# Table of basal-plane product of resistivity and mean free path and Fermi velocity, crystals of space group R-3m

The following table contains the basal-plane product of resistivity and mean free path and Fermi velocity of 10 crystals of space group R-3m. All values are calculated, using PBEsol in VASP 6.6.1.

\begin{tabular}{lrr}
\hline
crystal & basal-plane product of resistivity and mean free path (×10⁻¹⁶ Ω m²) & mean Fermi velocity (×10⁵ m/s) \\
\hline
HfTiN2 & 6.67 & 6.618 \\
NbMo3 & 8.19 & 7.509 \\
VAgTe2 & 18.75 & 1.683 \\
GaInP2 & 8.38 & 7.074 \\
La2CF & 15.08 & 5.622 \\
TiVC2 & 10.88 & 4.211 \\
Ga2AsP & 8.29 & 8.384 \\
ScTiN2 & 9.94 & 5.941 \\
CaPtO2 & 10.28 & 1.774 \\
ZrHfC2 & 30.60 & 5.757 \\
\hline
\end{tabular}

On the whole, the Fermi velocity is lower where the basal-plane product of resistivity and mean free path is larger, though the tendency is not strict. The tendency does not hold for ZrHfC2 and CaPtO2. Although the basal-plane product of resistivity and mean free path of ZrHfC2 is larger (30.60 ×10⁻¹⁶ Ω m², compared with 10.28 ×10⁻¹⁶ Ω m²), its Fermi velocity of 5.757 ×10⁵ m/s is higher than the 1.774 ×10⁵ m/s of CaPtO2. Ga2AsP shows the highest Fermi velocity, 8.384 ×10⁵ m/s, whereas VAgTe2 shows the lowest, 1.683 ×10⁵ m/s.